**Calculated volume per atom and minimum optical phonon frequency of crystals of three elements**

For 16 crystals of three elements, the table gives the volume per atom and minimum optical phonon frequency as calculated with PBEsol in VASP 6.6.1.

| crystal | volume per atom (Å³) | min. optical phonon at Γ (cm⁻¹) |
|---|---|---|
| Ga3In2Sb5 (Imm2) | 30.90 | 31 |
| Na2CdSe2 (Ibam) | 25.75 | 44 |
| Zn2TeSe (I-42d) | 25.05 | 59 |
| KLi2Sb (Heusler) | 22.64 | 123 |
| Zn2PBr (P-6m2) | 21.54 | -121 |
| Zn3SeS2 (Imm2) | 20.24 | 77 |
| LaRuC (P4/nmm) | 18.80 | 58 |
| HfGaAu2 (Heusler) | 17.48 | 89 |
| Mg2ZnS3 (P-3m1) | 16.85 | 100 |
| BaMoO4 (I4_1/a) | 16.34 | 74 |
| CaSiO3 (R-3c) | 13.62 | 120 |
| Y2Hf2O7 (Fd-3m) | 12.73 | 48 |
| ZnCuO2 (P-4m2) | 11.52 | 101 |
| LiAgH2 (Pmn2_1) | 10.16 | 60 |
| FePtB2 (Pmc2_1) | 9.09 | 90 |
| ScBN2 (R-3m) | 8.24 | -508 |

Knowing the minimum optical phonon frequency of a crystal here says little about its volume per atom. The largest volume per atom in the table belongs to Ga3In2Sb5, the smallest volume per atom to ScBN2. For Zn2TeSe and LiAgH2, the minimum optical phonon frequency is almost the same (59 cm⁻¹ and 60 cm⁻¹), while the volume per atom is 25.05 Å³ for the first and 10.16 Å³ for the second. Averaged over the 3 crystals that contain selenium, the volume per atom is 23.68 Å³. Over the remaining crystals it is 16.15 Å³.

In the table, an imaginary phonon frequency is given as a negative number. A mode of this kind means that the structure, as given, is unstable.